**Crystals of space group P3m1 that contain tellurium: volume per atom and density**

Calculations with LDA in CP2K give the volume per atom and density for the 12 crystals of space group P3m1 that contain tellurium in the table below. The mean atomic mass column is read off the formula of each crystal and was not calculated.

```
crystal        volume per atom (Å³)  density (g/cm³)  mean atomic mass (u)
Bi5SbTe6                     32.790             8.15                 161.0
Bi5SbTe5Se                   31.961             8.16                 157.0
InGe2SbTe5                   28.299             6.65                 113.3
Ga2GeSb2Te7                  27.938             6.68                 112.4
In2TeSe                      31.108             5.82                 109.1
Sc2Ge2Te5                    27.134             5.94                  97.0
Zn2Hg2TeS3                   23.576             6.65                  94.5
Mg2ZnCdTe4                   31.693             4.83                  92.1
MgCdTeSe                     30.002             4.75                  85.8
Sc2TeSe                      23.288             5.29                  74.1
Ge2Sn2TeSe3S4                21.926             5.53                  73.0
Mg4TeSeS2                    25.699             2.97                  46.0
```

Of all the crystals in the table, Bi5SbTe6 has the largest volume per atom, 32.790 Å³, and Ge2Sn2TeSe3S4 the smallest, 21.926 Å³. If we compare two crystals, the one with the higher mean atomic mass will in most cases also have the larger volume per atom. Ga2GeSb2Te7 and Mg2ZnCdTe4 go against this. Although Ga2GeSb2Te7 has the higher mean atomic mass of the two (112.4 u and 92.1 u), its volume per atom of 27.938 Å³ is smaller than the 31.693 Å³ of Mg2ZnCdTe4.